# Mean nearest-neighbour distance and formation energy computed for crystals of four elements

The table lists mean nearest-neighbour distance and formation energy for 9 crystals of four elements, calculated with PET-OMAD-S in UPET. The mean atomic mass column comes from the formula alone.

```json
[
  {"crystal": "CsPbI2Br", "structure": "P4/mmm", "mean nearest-neighbour distance (Å)": 3.280, "formation energy (eV/atom)": -1.210, "mean atomic mass (u)": 134.8},
  {"crystal": "Y2InPdSn4", "structure": "P4/mmm", "mean nearest-neighbour distance (Å)": 3.112, "formation energy (eV/atom)": -0.615, "mean atomic mass (u)": 109.2},
  {"crystal": "Ca4SiI2Br2", "structure": "P-42m", "mean nearest-neighbour distance (Å)": 2.971, "formation energy (eV/atom)": -1.174, "mean atomic mass (u)": 66.9},
  {"crystal": "YScGaAu", "structure": "P-42m", "mean nearest-neighbour distance (Å)": 2.964, "formation energy (eV/atom)": -0.717, "mean atomic mass (u)": 100.1},
  {"crystal": "KLiCu2Te2", "structure": "P-3m1", "mean nearest-neighbour distance (Å)": 2.781, "formation energy (eV/atom)": -0.538, "mean atomic mass (u)": 71.4},
  {"crystal": "Ga2In4Sb3As3", "structure": "P3m1", "mean nearest-neighbour distance (Å)": 2.634, "formation energy (eV/atom)": -0.118, "mean atomic mass (u)": 99.1},
  {"crystal": "Si2Ge3Sn6Pb", "structure": "C2", "mean nearest-neighbour distance (Å)": 2.634, "formation energy (eV/atom)": 0.105, "mean atomic mass (u)": 99.5},
  {"crystal": "Al5In2As6P", "structure": "Cm", "mean nearest-neighbour distance (Å)": 2.458, "formation energy (eV/atom)": -0.370, "mean atomic mass (u)": 60.4},
  {"crystal": "Ti3Ta3Al2C4", "structure": "P3m1", "mean nearest-neighbour distance (Å)": 2.250, "formation energy (eV/atom)": -0.771, "mean atomic mass (u)": 65.7}
]
```

Where the mean nearest-neighbour distance is larger, the mean atomic mass is mostly higher as well. Ca4SiI2Br2 is an exception: its mean nearest-neighbour distance is larger than that of Si2Ge3Sn6Pb (2.971 Å against 2.634 Å), yet its mean atomic mass is lower (66.9 u against 99.5 u). With mean nearest-neighbour distance values of 2.971 Å and 2.964 Å, Ca4SiI2Br2 and YScGaAu are close, yet their mean atomic mass differs clearly: 66.9 u against 100.1 u.